Computed volume per atom and lattice parameter c in a set of crystals of space group P-31m

Calculations with SevenNet-l3i5+D3(BJ) in SevenNet gave the volume per atom and lattice parameter c of 8 crystals of space group P-31m, which are collected in the table.

| crystal | volume per atom (Å³) | c (Å) |
|---|---|---|
| InSiTe3 | 30.73 | 7.16 |
| ZrHf2Se6 | 24.57 | 6.13 |
| Pt2SnS6 | 19.71 | 5.41 |
| HgSb2O6 | 13.58 | 4.94 |
| HgAs2O6 | 11.79 | 5.04 |
| CdAs2O6 | 11.34 | 4.91 |
| Li2ZrF6 | 11.28 | 4.69 |
| Li2HfF6 | 11.05 | 4.64 |

The data show that a larger lattice parameter c is usually found alongside a larger volume per atom. Against the tendency, HgSb2O6 shows a larger volume per atom than HgAs2O6 (13.58 Å³ against 11.79 Å³) together with a smaller lattice parameter c (4.94 Å against 5.04 Å). Of all entries, InSiTe3 has the largest volume per atom (30.73 Å³) and Li2HfF6 the smallest (11.05 Å³).